## Table: densities of states near the Fermi level of crystals that contain carbon

This entry records the densities of states near the Fermi level of 8 crystals that contain carbon. The values came from MS2 calculations run in VASP. The crystal structures had been relaxed with PBEsol before these calculations. The column for mean atomic mass came from the chemical formula alone, not from any calculation.

```
crystal  structure  DOS within 0.2 eV of the Fermi level (states/eV per atom)  mean atomic mass (u)
Nb5CN4       P-6m2                                                        0.3                    53
TaC            R3m                                                        0.4                    96
TiTaC          R3m                                                        0.7                    80
ZrTaC          R3m                                                        0.6                    95
HfTaC          R3m                                                        0.6                   124
Ti4TaC5     I4/mmm                                                        0.2                    43
Ta3SiC4      P-43m                                                        0.5                    77
ZrTaC2        R-3m                                                        0.3                    74
```

A higher density of states near the Fermi level tended to go with a higher mean atomic mass in this table. One case ran the other way: TiTaC, with the higher density of states near the Fermi level (0.7 states/eV per atom against 0.4 states/eV per atom for TaC), had a mean atomic mass of 80 u, lower than the 96 u of TaC.